Computed band gaps for crystals that contain germanium

For 10 crystals that contain germanium, the band gaps were calculated with PW91 using ABINIT 10.8.3. The results are tabulated below. Before these calculations, the structures were relaxed with PBEsol. The mean atomic masses were derived from the formulas alone.

```json
[
  {"crystal": "Ge2Pb", "structure": "P3m1", "band gap (eV)": 0.00, "mean atomic mass (u)": 117},
  {"crystal": "Hf8Si7Ge", "structure": "C2/m", "band gap (eV)": 0.00, "mean atomic mass (u)": 106},
  {"crystal": "Sc2GeTe4", "structure": "Fmmm", "band gap (eV)": 0.00, "mean atomic mass (u)": 96},
  {"crystal": "ZrHfSi2Ge2", "structure": "F222", "band gap (eV)": 0.00, "mean atomic mass (u)": 79},
  {"crystal": "Hf5GeN8", "structure": "Pm", "band gap (eV)": 1.39, "mean atomic mass (u)": 77},
  {"crystal": "SiGe3", "structure": "P6_3mc", "band gap (eV)": 0.21, "mean atomic mass (u)": 61},
  {"crystal": "SiGe", "structure": "zinc blende", "band gap (eV)": 0.57, "mean atomic mass (u)": 50},
  {"crystal": "Si3GeC2", "structure": "P3m1", "band gap (eV)": 0.00, "mean atomic mass (u)": 30},
  {"crystal": "Si2GeO6", "structure": "C222", "band gap (eV)": 4.69, "mean atomic mass (u)": 25},
  {"crystal": "Si5GeN8", "structure": "Pm", "band gap (eV)": 4.10, "mean atomic mass (u)": 23}
]
```

Crystals with a higher mean atomic mass mostly had a smaller band gap. Hf5GeN8 and Si3GeC2 went against this tendency. Hf5GeN8 had the higher mean atomic mass (77 u against 30 u), yet its band gap (1.39 eV) was larger than that of Si3GeC2 (0.00 eV).